For 17 point defects in crystals that contain oxygen, the change in volume per atom and distance to the site's neighbours were calculated with MACE-MPA-0, using MACE 0.3.16, and are collected in the table that follows.

```
crystal     crystal structure                      defect  change in volume (%)  mean distance to neighbours (Å)
Sr2ZrTiO6                I4/m  Cl-doped, cell of 40 atoms                  2.69                           2.4241
ScNbPb2O6                Amm2                     16.7% N                 -0.55                           2.2296
Nb3S2O2                    Pm                       25% P                  1.43                           2.4621
HfSiO4                   P2_1  Al-doped, cell of 24 atoms                  7.68                           1.7681
Ga4SiSnO10               Amm2                        5% N                  1.26                           1.9209
HfTiAl4O10               Amm2                       10% N                  0.39                           2.0471
LiTi2O4                spinel                    6.25% Cl                  3.66                           2.4637
MgSiO3                    R-3  Sn-doped, cell of 70 atoms                  2.51                           2.3429
Ga2InCuO4               P-6m2                      25% As                 17.70                           2.8319
BaTiO3                    R3m                    14.3% La                 -1.71                           2.7925
La5YO9                   P3m1                    6.67% Zr                 -1.78                           2.2583
MgZnO2                   P3m1  Cl-doped, cell of 36 atoms                  3.53                           2.4510
Zn2SiSnO6              P2_1/c  Ga-doped, cell of 40 atoms                  2.23                           1.9746
LaHO                   P4/nmm                     12.5% N                  0.41                           2.3866
SnSiO4                   Cmmm  In-doped, cell of 48 atoms                  0.29                           2.1199
TiO2                   rutile                    6.25% La                  6.87                           2.3322
Zn2CdO3                  Imm2  Cu-doped, cell of 30 atoms                 -0.20                           2.0105
```

Of the crystals in the table, Ga2InCuO4 with 25% As has the largest distance to the site's neighbours, at 2.8319 Å, and Al-doped HfSiO4 the smallest, at 1.7681 Å. No consistent connection between the change in volume per atom and the distance to the site's neighbours can be discerned in these data. The mean distance to the site's neighbours is 2.0253 Å among the 5 crystals that contain silicon and 2.3908 Å among the rest.